Calculated elastic constant C44, elastic constant C13 and elastic constant C12 for crystals that contain zinc

The table lists elastic constant C44, elastic constant C13 and elastic constant C12 for 21 crystals that contain zinc. All values were calculated at the PBEsol level with Quantum ESPRESSO.

```
crystal             C44 (GPa)  C13 (GPa)  C12 (GPa)
MgZn2P2 (P-3m1)          31.2       37.0       57.8
Mg3ZnO4 (I4/mmm)        127.0      108.8      105.2
MgZnSeS (R3m)            17.5       39.0       42.6
SrZnPF (P4/nmm)          38.4       40.8       27.0
ScZnInO4 (R3m)           52.1       95.3      154.6
MgZnCd2O4 (P3m1)         19.7       89.3       84.9
MgZnO2 (P-4m2)           69.5      119.2       71.4
ZnHgS2 (P-4m2)           32.4       62.0       40.1
ZnCdTe2 (R3m)            15.8       30.0       32.2
ZnAlAsS (R3m)            32.3       40.4       47.3
HfZnN2 (R-3m)            21.3      104.0      139.5
ZnCd2HgSe4 (P-4m2)       24.3       48.5       33.7
Sc2ZnO4 (R3m)            53.9       98.3      162.4
Mg2ZnCdO4 (P4/mmm)       86.5      113.4      116.0
ZnNi (P4/mmm)           124.9      159.6      105.8
Zn3CdSe4 (P-4m2)         32.7       51.3       31.4
LiZn2 (P6/mmm)           17.5       16.5       43.0
ZnCdTeSe (R3m)           16.2       34.3       34.1
ZnSiO3 (R-3)             26.9       99.3      164.5
ScZnAlO4 (R3m)           52.2       87.6      203.9
Zn3TeSeS (P3m1)          23.9       37.0       41.1
```

- The highest elastic constant C13 in the table belongs to ZnNi, at 159.6 GPa. The lowest belongs to LiZn2, at 16.5 GPa.
- On the whole, the elastic constant C44 is higher in crystals whose elastic constant C13 is higher.
- An example against the trend: HfZnN2 has an elastic constant C13 of 104.0 GPa, SrZnPF one of 40.8 GPa. The elastic constant C44 of HfZnN2 is 21.3 GPa, which is lower than 38.4 GPa for SrZnPF.
- The mean elastic constant C13 is 101.4 GPa for the 8 crystals that contain oxygen. It is 53.9 GPa for all other entries.